Calculated bulk modulus, maximum zone-centre phonon frequency without LO shift and mean nearest-neighbour distance are given below for 9 crystals of space group I4/mmm. All values were obtained with PBEsol using the unnamed code.

```json
[
  {"crystal": "Th2BiN2", "bulk modulus (GPa)": 75.1, "max. phonon at Γ, no LO shift (cm⁻¹)": 547.1, "mean nearest-neighbour distance (Å)": 2.59},
  {"crystal": "ScPd7As2", "bulk modulus (GPa)": 164.6, "max. phonon at Γ, no LO shift (cm⁻¹)": 239.2, "mean nearest-neighbour distance (Å)": 2.55},
  {"crystal": "Nb4CN2", "bulk modulus (GPa)": 286.1, "max. phonon at Γ, no LO shift (cm⁻¹)": 700.2, "mean nearest-neighbour distance (Å)": 2.14},
  {"crystal": "AgSn3", "bulk modulus (GPa)": 63.3, "max. phonon at Γ, no LO shift (cm⁻¹)": 124.8, "mean nearest-neighbour distance (Å)": 3.19},
  {"crystal": "YSc2N3", "bulk modulus (GPa)": 190.9, "max. phonon at Γ, no LO shift (cm⁻¹)": 587.8, "mean nearest-neighbour distance (Å)": 2.21},
  {"crystal": "Ca4Sb2O", "bulk modulus (GPa)": 53.5, "max. phonon at Γ, no LO shift (cm⁻¹)": 342.1, "mean nearest-neighbour distance (Å)": 2.65},
  {"crystal": "NbPt2", "bulk modulus (GPa)": 262.6, "max. phonon at Γ, no LO shift (cm⁻¹)": 176.8, "mean nearest-neighbour distance (Å)": 2.74},
  {"crystal": "HfTa2C3", "bulk modulus (GPa)": 312.3, "max. phonon at Γ, no LO shift (cm⁻¹)": 653.3, "mean nearest-neighbour distance (Å)": 2.23},
  {"crystal": "ThGa2Ru2", "bulk modulus (GPa)": 151.6, "max. phonon at Γ, no LO shift (cm⁻¹)": 284.2, "mean nearest-neighbour distance (Å)": 2.60}
]
```

The mean nearest-neighbour distance is largest for AgSn3, at 3.19 Å, and smallest for Nb4CN2, at 2.14 Å. As a rule, though not always, a larger mean nearest-neighbour distance comes with a lower maximum zone-centre phonon frequency without LO shift. Ca4Sb2O and ScPd7As2 run against this trend. The mean nearest-neighbour distance of Ca4Sb2O is larger (2.65 Å versus 2.55 Å), while its maximum zone-centre phonon frequency without LO shift is higher (342.1 cm⁻¹ versus 239.2 cm⁻¹). The mean nearest-neighbour distance of Th2BiN2, 2.59 Å, is close to that of ThGa2Ru2, 2.60 Å. Their maximum zone-centre phonon frequency without LO shift, however, is quite different, at 547.1 cm⁻¹ and 284.2 cm⁻¹.